**Crystals that contain nitrogen: calculated Young's modulus and formation energy**

Using UPET at the PET-MAD-S 1.6 level, I obtained the Young's modulus and formation energy for 13 crystals that contain nitrogen, as tabulated below.

| crystal | structure | Young's modulus (GPa) | formation energy (eV/atom) |
|---|---|---|---|
| In8Sb3N5 | Pm | 47 | 0.136 |
| ZnGeN2 | R3m | 223 | -0.187 |
| B3P2N | P3m1 | 355 | -0.321 |
| AlIn2AsN2 | Imm2 | 120 | -0.387 |
| Al2Ga2SbN3 | Pm | 87 | -0.540 |
| ZrMoCN | P-3m1 | 384 | -0.575 |
| Al3Ga3AsN5 | P3m1 | 208 | -0.837 |
| ZnSiN2 | P2_1/c | 237 | -0.908 |
| ZrV5CN5 | P3m1 | 441 | -1.129 |
| Hf3CuN4 | Pm-3m | 386 | -1.468 |
| Hf4RuN5 | I4/mmm | 169 | -1.469 |
| Y2Nb2SeSN4 | P3m1 | 139 | -1.601 |
| YN | P6_3/mmc | 148 | -1.907 |

ZrV5CN5 shows the highest Young's modulus in the table, 441 GPa, while In8Sb3N5 shows the lowest, 47 GPa. The Young's modulus does not follow the formation energy in any clear way here. Averaged over the 3 crystals that contain aluminium, the Young's modulus is 138 GPa. The remaining crystals average 253 GPa.